### Crystals that contain nitrogen: mean nearest-neighbour distance and density

Calculations with r2SCAN+D4 in the unnamed code give the mean nearest-neighbour distance and density of the 9 crystals that contain nitrogen listed here. The mean atomic mass requires no calculation beyond the formula, so it is not a computed result.

| crystal | structure | mean nearest-neighbour distance (Å) | density (g/cm³) | mean atomic mass (u) |
|---|---|---|---|---|
| GaN | rock salt | 2.101 | 7.495 | 41.87 |
| AlIn3N4 | Cm | 2.016 | 6.310 | 53.43 |
| H3Se2C4NO | P-1 | 1.320 | 2.738 | 21.73 |
| Ga2PN | Pmn2_1 | 2.051 | 5.037 | 46.11 |
| In3P2N | P3m1 | 2.355 | 5.296 | 70.07 |
| Al2In3N5 | I-4m2 | 2.029 | 5.887 | 46.85 |
| InN | wurtzite | 2.155 | 6.917 | 64.41 |
| GaN | WC type | 2.144 | 7.107 | 41.87 |
| H4NF | P6_3mc | 1.143 | 1.019 | 6.17 |

The mean nearest-neighbour distance ranges from 1.143 Å for H4NF to 2.355 Å for In3P2N. On the whole, the mean atomic mass and the mean nearest-neighbour distance rise together: where the mean atomic mass is higher, the mean nearest-neighbour distance is mostly larger too. The trend does not hold everywhere. Compared with GaN (WC type), AlIn3N4 has a higher mean atomic mass (53.43 u against 41.87 u), but its mean nearest-neighbour distance is smaller (2.016 Å against 2.144 Å).